The table below lists the substitution energy and maximum gap near the Fermi level of 8 zinc-doped crystals, all calculated at the r2SCAN level with GPAW 26.7.0.

\begin{tabular}{lrrrr}
\hline
crystal & crystal structure & defect & substitution energy (eV) & max. gap near the Fermi level (eV) \\
\hline
K2NaAlF6 & Fm-3m & Zn-doped, cell of 40 atoms & 4.72 & 5.6 \\
NaNO3 & R-3c & Zn-doped, cell of 40 atoms & 3.17 & 3.2 \\
CaLiP & P-62m & Zn-doped, cell of 27 atoms & 2.00 & 1.7 \\
Al6As5P & Pm & Zn-doped, cell of 24 atoms & 1.50 & 1.6 \\
AlGaBAs3 & P3m1 & Zn-doped, cell of 54 atoms & 0.66 & 0.5 \\
Cu2O & Pn-3m & Zn-doped, cell of 24 atoms & 0.31 & 0.5 \\
Al3BAs2P2 & P3m1 & Zn-doped, cell of 32 atoms & -0.94 & 0.6 \\
CdHgS2 & R3m & Zn-doped, cell of 28 atoms & -1.44 & 0.7 \\
\hline
\end{tabular}

On the whole, crystals with a larger maximum gap near the Fermi level also have a higher substitution energy, though the tendency is not without exceptions. Compare Zn-doped CdHgS2 with Zn-doped AlGaBAs3: the maximum gap near the Fermi level is larger for Zn-doped CdHgS2 (0.7 eV, against 0.5 eV), whereas the substitution energy is lower (−1.44 eV, against 0.66 eV).

In what follows the defects carry no charge, and the pure elements serve as the reference for atoms added or removed.